# Calculated minimum direct gaps for crystals that contain titanium

The minimum direct gaps shown here were calculated for 6 crystals that contain titanium with VASP 6.6.1 at the optB86b-vdW level. Structure relaxation had been done beforehand with LDA. The mean atomic mass is not a calculated result. It follows from the chemical formula.

| crystal | mean atomic mass (u) | minimum direct gap (eV) |
|---|---|---|
| SrCaTi4Sn2O12 (I4/mmm) | 37.43 | 1.46 |
| ZrTi3O8 (C2/m) | 30.23 | 1.99 |
| Sr3ZrTi2O9 (P-3m1) | 39.59 | 2.51 |
| Sr3HfTi2O9 (P-3m1) | 45.41 | 2.55 |
| Sr3Ti2SnO9 (P-3m1) | 41.42 | 2.77 |
| Sr3Ti2PbO9 (P-3m1) | 47.32 | 2.81 |

For most crystals, the larger the minimum direct gap, the higher the mean atomic mass. ZrTi3O8 and SrCaTi4Sn2O12 go against this. ZrTi3O8 has the larger minimum direct gap (1.99 eV against 1.46 eV), yet its mean atomic mass, 30.23 u, is lower than that of SrCaTi4Sn2O12, 37.43 u. The largest minimum direct gap belongs to Sr3Ti2PbO9 with 2.81 eV, the smallest minimum direct gap to SrCaTi4Sn2O12 with 1.46 eV.